Young's modulus and mean nearest-neighbour distance for a set of crystals of space group P1

The table lists the Young's modulus and mean nearest-neighbour distance of 9 crystals of space group P1, calculated with PET-MAD-S 1.6 in UPET.

| crystal | Young's modulus (GPa) | mean nearest-neighbour distance (Å) |
|---|---|---|
| HfSn3TeSe2S5 | 58 | 2.612 |
| Zn4Cd8Te4Se5S3 | 46 | 2.539 |
| AlGa2In2As5 | 86 | 2.493 |
| Li2ZnGeTe2Se2 | 39 | 2.491 |
| Ga2InSb3As2P4 | 63 | 2.490 |
| TaNbN | 260 | 2.153 |
| Ga3In2AsN4 | 176 | 2.052 |
| ScGa4In3N8 | 189 | 1.998 |
| Mg4SiGe2SnN8 | 222 | 1.890 |

Across the table, the mean nearest-neighbour distance spans from 1.890 Å for Mg4SiGe2SnN8 up to 2.612 Å for HfSn3TeSe2S5. Crystals with a higher Young's modulus tend to have a smaller mean nearest-neighbour distance. The tendency does not hold for HfSn3TeSe2S5 and Li2ZnGeTe2Se2. Although HfSn3TeSe2S5 has a higher Young's modulus, 58 GPa compared with 39 GPa, its mean nearest-neighbour distance of 2.612 Å is larger than the 2.491 Å of Li2ZnGeTe2Se2.